## Calculated volume per atom, density and bulk modulus of crystals that contain nickel

10 crystals that contain nickel listed. Their volume per atom, density and bulk modulus were calculated with PBEsol, run in GPAW.

| crystal | structure | volume per atom (Å³) | density (g/cm³) | bulk modulus (GPa) |
|---|---|---|---|---|
| NiRu2Si2Ge | P4/mmm | 12.4 | 8.7 | 232.80 |
| Ni3Sn | Cu3Au type | 12.4 | 9.9 | 192.01 |
| KNiF3 | cubic perovskite | 12.8 | 4.0 | 86.83 |
| MgNi | CsCl type | 13.6 | 5.1 | 98.70 |
| NiCuSn | I4/mmm | 14.4 | 9.3 | 140.38 |
| NiSe | rock salt | 14.7 | 7.8 | 133.96 |
| InNi | CsCl type | 14.8 | 9.7 | 140.88 |
| ZrNi2Sn | Heusler | 15.1 | 9.0 | 166.37 |
| Hf4Ni4GeSn3 | P-43m | 17.8 | 10.7 | 144.86 |
| YNiSb | half-Heusler | 20.5 | 7.3 | 102.09 |

For density, Hf4Ni4GeSn3 is at the top with 10.7 g/cm³ and KNiF3 at the bottom with 4.0 g/cm³. Crystals with a higher bulk modulus mostly have a higher density too. Not without exceptions. Not all pairs follow. For NiRu2Si2Ge, bulk modulus is 232.80 GPa and density is 8.7 g/cm³. For InNi, bulk modulus is 140.88 GPa and density is 9.7 g/cm³. So the higher bulk modulus comes with the lower density here. Mean density for the 4 crystals that contain tin: 9.7 g/cm³. For the rest: 7.1 g/cm³.